**Mean nearest-neighbour distance and band gap of crystals that contain oxygen**

Calculations with PBEsol in VASP gave the mean nearest-neighbour distance and band gap of the 11 crystals that contain oxygen listed here.

| crystal | structure | mean nearest-neighbour distance (Å) | band gap (eV) |
|---|---|---|---|
| MnCrCdO4 | C2/c | 1.962 | 0.56 |
| HfSnO3 | Pnma | 2.118 | 2.27 |
| ScTiSb2O6 | Pmm2 | 1.969 | 0.00 |
| ZrNb3O8 | Pmm2 | 1.934 | 0.00 |
| KCeIrO4 | I4mm | 2.086 | 0.00 |
| Sr2HfNbO6 | I4/m | 2.144 | 0.00 |
| LuSc2TaO7 | C222_1 | 2.022 | 3.35 |
| NaIO2F2 | Cmcm | 1.973 | 4.17 |
| BaHf3O6 | P4/mmm | 2.175 | 0.00 |
| Ba2YCu3O8 | P4/mmm | 2.095 | 0.00 |
| Y2O3 | Pbcn | 2.223 | 4.28 |

Comparing band gap with mean nearest-neighbour distance for these crystals gave no clear tendency in either direction. At 2.223 Å, Y2O3 showed the largest mean nearest-neighbour distance of the table. ZrNb3O8 showed the smallest mean nearest-neighbour distance, at 1.934 Å.

Band gaps calculated with PBEsol are usually smaller than measured ones.